**Computed formation energies for crystals of three elements**

Listed here are formation energies for 10 crystals of three elements. The values were obtained from calculations with PET-OMAD-S in UPET 0.3.1. The mean atomic mass was obtained from the formula, not from the calculations.

| crystal | formation energy (eV/atom) | mean atomic mass (u) |
|---|---|---|
| GePb2Se3 (P-3m1) | -0.42 | 120.7 |
| TiZnPd2 (P4/mmm) | -0.58 | 81.5 |
| Cu3TeSe2 (P3m1) | -0.06 | 79.4 |
| Y2AlP3 (P-6m2) | -1.03 | 49.6 |
| BaCaSi4 (C222_1) | -0.39 | 48.3 |
| Al2B3As5 (R3m) | 0.03 | 46.1 |
| SiGe4C3 (P3m1) | 0.37 | 44.3 |
| NbSiC2 (P-4m2) | 0.07 | 36.3 |
| Sc6InN7 (R-3m) | -1.77 | 34.5 |
| TiPN3 (Amm2) | -0.97 | 24.2 |

Across the table, the mean atomic mass shows no clear dependence on the formation energy. Among the listed crystals, 3 contain silicon. Their mean formation energy is 0.02 eV/atom, compared with -0.69 eV/atom for the rest.